Volume per atom and density of states near the Fermi level of crystals of space group C2/m

Here we look at 9 crystals of space group C2/m. Their volume per atom and density of states near the Fermi level were calculated with PBE in GPAW and are given in the table.

```
crystal	volume per atom (Å³)	DOS within 0.2 eV of the Fermi level (states/eV per atom)
CoRh	12.8	1.6
Co4Ir	11.8	1.4
CoCu2Ag	13.3	0.9
TaCu	15.5	0.7
Ta3Se4	19.9	0.5
Cr2CuS4	15.4	0.5
Ga4Ge3	20.2	0.4
Si4Ge3	19.9	0.3
Ge4Sn	26.2	0.0
```

Crystals with a larger volume per atom mostly have a lower density of states near the Fermi level. Not every pair fits. CoRh has a volume per atom of 12.8 Å³ and Co4Ir one of 11.8 Å³, so the volume per atom of CoRh is larger, but the density of states near the Fermi level of CoRh is higher: 1.6 states/eV per atom, compared with 1.4 states/eV per atom for Co4Ir. Ge4Sn has the largest volume per atom here, 26.2 Å³, while Co4Ir has the smallest volume per atom, 11.8 Å³. If we split the table, the 3 crystals that contain germanium come to a mean volume per atom of 22.1 Å³, compared with 14.8 Å³ for the others.